### Results for crystals that contain germanium: band gaps

This memo collects calculated band gaps for 11 crystals that contain germanium. The calculations were run with LDA in CP2K 2026.2. Structural relaxation was done in advance with PBEsol, and these calculations start from the relaxed structures. The mean atomic mass in the table is not a result of the calculations. It follows directly from the formula.

```
crystal      structure  band gap (eV)  mean atomic mass (u)
ZrGeTe          P4/nmm           0.00                  97.2
Rb2GeSe3          C2/m           1.21                  80.1
Co4Mo4SiGe3      P-43m           0.00                  72.1
CrGe          P6_3/mmc           0.00                  62.3
VGe2B             P3m1           0.00                  51.8
MgMnGe          P4/nmm           0.00                  50.6
Si2Ge               Cm           0.45                  42.9
Ge3N4            I-43d           1.98                  39.1
Si3Ge3N8            Pm           3.48                  29.6
Si8GeSnC10          Pm           1.23                  26.8
Si5GeN8             Cc           4.38                  23.2
```

- The mean atomic mass and the band gap mostly move in opposite directions. A crystal with a higher mean atomic mass usually has a smaller band gap.
- One exception: Rb2GeSe3 has a higher mean atomic mass than MgMnGe (80.1 u against 50.6 u), while the band gap of Rb2GeSe3 is larger (1.21 eV against 0.00 eV).
- The mean band gap is 3.28 eV for the 3 crystals that contain nitrogen, and 0.36 eV for all the others.